## Calculated density of states near the Fermi level and mean nearest-neighbour distance of films that contain tin

The values below are calculated with PBEsol in VASP and cover the density of states near the Fermi level and mean nearest-neighbour distance of 18 films that contain tin.

| crystal | crystal structure | film | DOS within 0.2 eV of the Fermi level (states/eV per atom) | mean nearest-neighbour distance (Å) |
|---|---|---|---|---|
| Mn3Sn(0001) | P6_3/mmc | 8.5 Å | 1.13 | 2.516 |
| Lu3Sn2Se5(110) | – | 10 Å, Sn at the surface | 0.48 | 2.778 |
| Cu2AuSn(001) | Cmcm | 6.6 Å | 0.38 | 2.678 |
| LiAg2Sn(110) | Heusler | 4.6 Å | 0.34 | 2.771 |
| GaCu6Sn(0001) | – | 8 Å, Ga at the surface | 0.44 | 2.575 |
| Nb2SnS(010) | Imm2 | 3.5 Å | 0.96 | 2.535 |
| IrSn4(001) | Ccce | 12.6 Å | 0.59 | 2.668 |
| ZnSnN2(11-20) | P-6m2 | 7.3 Å | 0.25 | 2.047 |
| NiCuAgSn(100) | Pmn2_1 | 6.5 Å | 0.55 | 2.608 |
| FeSn2(101) | I4/mcm | 6.1 Å | 0.81 | 2.583 |
| InAgSn(11-20) | P3m1 | 3.5 Å | 0.82 | 2.724 |
| Ag3Sn(0001) | P6_3/mmc | 9.5 Å | 0.30 | 2.895 |
| PdPtSnSb(11-20) | P3m1 | 4.1 Å | 0.30 | 2.624 |
| Al4Cu3Sn2(110) | – | 12 Å, Sn at the surface | 0.32 | 2.483 |
| Hf2SiSn(010) | P2_1/m | 3.9 Å | 0.88 | 2.714 |
| Si13Sn2C5(11-20) | – | 8 Å, Sn at the surface | 0.27 | 2.021 |
| AgAuPdSn(100) | Pmn2_1 | 9.4 Å | 0.42 | 2.809 |
| Cu3Sn(0001) | – | 8 Å, Sn at the surface | 0.28 | 2.600 |

Across the table, the mean nearest-neighbour distance does not follow the density of states near the Fermi level in any clear way. The density of states near the Fermi level ranges from 0.25 states/eV per atom for ZnSnN2(11-20) to 1.13 states/eV per atom for Mn3Sn(0001).